## Gap between filled and empty levels and maximum atomic spin moment computed for a set of point defects in crystals that contain aluminium

Below are the calculated gap between filled and empty levels and maximum atomic spin moment of 19 point defects in crystals that contain aluminium. The calculations used PBE0 as implemented in VASP 6.6.1. Before these calculations, all structures were relaxed with PBE.

```
crystal     crystal structure                                             defect  gap between filled and empty levels (eV)  max. spin moment of an atom (μB)
AlInCdO4                  R3m                         Ag-doped, cell of 28 atoms                                     0.000                               0.3
AlIn2N3                Cmc2_1                       Al vacancy, cell of 23 atoms                                     1.778                               0.6
AlAs                 wurtzite                       As vacancy, cell of 47 atoms                                     1.325                               0.1
AlInO3               P6_3/mmc                       Al vacancy, cell of 29 atoms                                     1.391                               0.6
AlGa5As6                   Cm  Al-on-As antisite (site 2 of 4), cell of 36 atoms                                     0.911                               0.1
GaAlN2                   R-3m                                            12.5% C                                     0.000                               0.3
Al2SbP                  P-4m2                Al-on-Sb antisite, cell of 32 atoms                                     1.220                               0.2
AlN                  wurtzite                         Si-doped, cell of 36 atoms                                     0.000                               0.2
AlInS3                    R-3                       In vacancy, cell of 29 atoms                                     0.000                               0.4
Ga3AlN4                  P3m1                          C-doped, cell of 32 atoms                                     0.000                               0.3
Al4GaN5                  C2/m                   N interstitial, cell of 31 atoms                                     2.007                               0.2
AlGaInP3                   Cm                       Ga vacancy, cell of 35 atoms                                     1.317                               0.3
AlP               zinc blende                         Cd-doped, cell of 54 atoms                                     0.816                               0.1
ScAlGaN3                 P3m1                   N interstitial, cell of 37 atoms                                     2.763                               0.4
AlBN2                     R3m          N vacancy (next to 1 B), cell of 27 atoms                                     1.720                               0.3
Al4GaP5                   R3m          P vacancy (site 2 of 5), cell of 29 atoms                                     0.000                               0.2
AlGaAg2Te4                I-4                         Co-doped, cell of 32 atoms                                     0.548                               2.3
Al4GaInN6                P3m1                         Hg-doped, cell of 36 atoms                                     0.000                               0.3
Al3SbAs2                 P3m1         Sb vacancy (site 2 of 2), cell of 35 atoms                                     0.226                               0.1
```

Knowing the gap between filled and empty levels of a crystal in this set says little about its maximum atomic spin moment.